Below are mean nearest-neighbour distance, effective hole mass and minimum direct gap of 8 crystals of space group R3m. The values come from PBEsol calculations run in the unnamed plane-wave code. Mean atomic mass follows directly from composition and needs no calculation.

| crystal | mean nearest-neighbour distance (Å) | hole mass (mₑ) | mean atomic mass (u) | minimum direct gap (eV) |
|---|---|---|---|---|
| CaAsCN | 1.690 | 0.365 | 35 | 1.472 |
| Zn3GaInO6 | 1.971 | 0.929 | 43 | 1.002 |
| Zn2SeS | 2.349 | 0.305 | 60 | 1.423 |
| Zn5Cd2Se7 | 2.464 | 0.279 | 79 | 0.738 |
| Al7SbAs6 | 2.468 | 0.284 | 54 | 0.765 |
| Al2In3As2P3 | 2.471 | 0.146 | 64 | 0.658 |
| BeCd4Te4Se | 2.642 | 0.175 | 105 | 0.541 |
| Zn4PbTe5 | 2.672 | 0.327 | 111 | 1.173 |

Crystals with a larger mean nearest-neighbour distance mostly have a higher mean atomic mass as well. Al7SbAs6 and Zn2SeS go against this tendency. Al7SbAs6 has the larger mean nearest-neighbour distance (2.468 Å against 2.349 Å), yet its mean atomic mass is lower: 54 u against 60 u. Of all entries, Zn4PbTe5 shows the largest mean nearest-neighbour distance (2.672 Å) and CaAsCN the smallest (1.690 Å).